# Computed mean nearest-neighbour distance, surface energy and work function across films with (10-10) faces

Calculated with PBEsol in the unnamed plane-wave code, the mean nearest-neighbour distance, surface energy and work function of 7 films with (10-10) faces are collected in the table below.

```
crystal             crystal structure    film  mean nearest-neighbour distance (Å)  surface energy (J/m²)  work function (eV)
Mo2C(10-10)                     P-31m   4.5 Å                                2.054                  3.427                4.29
V2AlC(10-10)                 P6_3/mmc   5.0 Å                                2.142                  3.141                4.33
ZrN(10-10)                  NiAs type  11.0 Å                                2.234                  2.388                3.42
ZnGa2Ni(10-10)                  P-3m1  13.3 Å                                2.365                  1.016                4.27
Si3Ge6SnPb2(10-10)               P31m   6.2 Å                                2.456                  0.565                4.07
Os(10-10)                         hcp   7.1 Å                                2.635                  3.842                5.31
Ir3W(10-10)                  P6_3/mmc  19.0 Å                                2.681                  3.397                5.13
```

Surface energy ranges from 0.565 J/m² for Si3Ge6SnPb2(10-10) up to 3.842 J/m² for Os(10-10). Where work function is larger, surface energy is usually higher too. Against the tendency, V2AlC(10-10) shows a larger work function than Mo2C(10-10) (4.33 eV vs. 4.29 eV), while its surface energy is lower (3.141 J/m² vs. 3.427 J/m²). With a work function of 4.33 eV for V2AlC(10-10) and 4.27 eV for ZnGa2Ni(10-10), the two are close in work function. Their surface energies, 3.141 J/m² and 1.016 J/m², are not.